We calculate the lattice parameter b, formation energy, maximum zone-centre phonon frequency without LO shift and lattice parameter c of 6 crystals of space group C222 that contain gold with PBEsol in SIESTA and collect the values in the table below.

| crystal | b (Å) | formation energy (eV/atom) | max. phonon at Γ, no LO shift (cm⁻¹) | c (Å) |
|---|---|---|---|---|
| In8AuSb | 11.842 | −0.043 | 147.8 | 6.512 |
| AuPdSn8 | 11.620 | −0.190 | 157.7 | 6.475 |
| NiAuSn8 | 11.481 | −0.098 | 174.8 | 6.470 |
| In8AgAu | 11.863 | −0.048 | 153.5 | 6.450 |
| In8AuPd | 11.828 | −0.157 | 159.3 | 6.377 |
| In8NiAu | 11.651 | −0.058 | 188.5 | 6.301 |

- Of all entries, In8AgAu reaches the largest lattice parameter b (11.863 Å), while NiAuSn8 stays at the smallest (11.481 Å).
- In most pairs of crystals, the one with the higher maximum zone-centre phonon frequency without LO shift has the smaller lattice parameter b.
- In8AgAu breaks the pattern relative to In8AuSb. Its maximum zone-centre phonon frequency without LO shift is higher (153.5 cm⁻¹ against 147.8 cm⁻¹), and still its lattice parameter b is larger (11.863 Å against 11.842 Å).